### Crystals that contain antimony, calculated band gap and minimum optical phonon frequency

For 6 crystals that contain antimony, band gap and minimum optical phonon frequency were calculated with r2SCAN using VASP. The results are tabulated below.

```
crystal     structure  band gap (eV)  min. optical phonon at Γ (cm⁻¹)
Si3Sb4         P6_3/m          0.000                             −115
AlGa3Sb2P2       Amm2          0.571                              −36
Ga4SbAs2P        P3m1          0.000                               40
AlSb         wurtzite          1.381                               50
AlGaSbP           R3m          0.660                               77
IrSbS           P2_13          1.696                              110
```

The 3 crystals that contain gallium have a mean band gap of 0.410 eV, the others one of 1.026 eV. The band gap and the minimum optical phonon frequency largely follow each other: a larger band gap usually comes with a higher minimum optical phonon frequency. One exception is AlGa3Sb2P2 compared with Ga4SbAs2P: its band gap is larger (0.571 eV against 0.000 eV), but its minimum optical phonon frequency is lower (−36 cm⁻¹ against 40 cm⁻¹).

Where the table gives a negative phonon frequency, the frequency is imaginary and the structure is not stable in this form.